Computed electron affinity and ionisation energy of films with (010) faces

This table holds calculated values, not measured ones: the electron affinity and ionisation energy of 6 films with (010) faces, obtained with PW91 in SIESTA. For the structures themselves I relied on a prior relaxation with r2SCAN.

| crystal | crystal structure | film | electron affinity (eV) | ionisation energy (eV) |
|---|---|---|---|---|
| AlGaS3(010) | Cc | 9.6 Å | 4.185 | 6.235 |
| Cu2SnS3(010) | Cc | 5.8 Å | 4.807 | 4.871 |
| AlGaIn2Sb4(010) | Cm | 6.8 Å | 4.374 | 4.609 |
| Pb5Se2S3(010) | Immm | 12.2 Å | 3.212 | 4.506 |
| ScIn2Cu3O6(010) | C2/m | 14.8 Å | 3.620 | 4.402 |
| SrCaZn4P4(010) | C2/m | 4.0 Å | 2.222 | 4.084 |

On the whole, the electron affinity is larger where the ionisation energy is higher, though not in every case. AlGaS3(010) and Cu2SnS3(010) go against this: with 6.235 eV against 4.871 eV, AlGaS3(010) has the higher ionisation energy, while its electron affinity (4.185 eV) is smaller than that of Cu2SnS3(010) (4.807 eV).